Calculated band gaps for crystals of space group Pmmm that contain oxygen

12 crystals of space group Pmmm that contain oxygen with their band gaps, calculated with PBEsol in VASP. The mean atomic mass is not a calculated result. It follows from the formula.

| crystal | mean atomic mass (u) | band gap (eV) |
|---|---|---|
| ZrSi3O8 | 25.3 | 1.192 |
| SiGeO4 | 27.5 | 2.944 |
| SiGe3O8 | 31.2 | 2.213 |
| ZrSiGe2O8 | 32.7 | 1.226 |
| Zr3NbO8 | 41.2 | 0.000 |
| Ti2TaRuO8 | 42.1 | 0.000 |
| TiTaNb2O8 | 45.2 | 0.000 |
| ZrHfMo2O8 | 49.1 | 0.163 |
| HfTaNb2O8 | 56.1 | 0.000 |
| Hf2TiWO8 | 59.7 | 0.000 |
| HfSnO4 | 60.2 | 1.975 |
| BaSrHfPbO6 | 70.7 | 1.678 |

Mean atomic mass and band gap show no clear relation in this table. For Hf2TiWO8 and HfSnO4, mean atomic mass is nearly equal at 59.7 u and 60.2 u, yet band gap is 0.000 eV and 1.975 eV.

Not all crystals listed here are necessarily possible to make. Some exist only on paper, and calculations like these do not settle the question.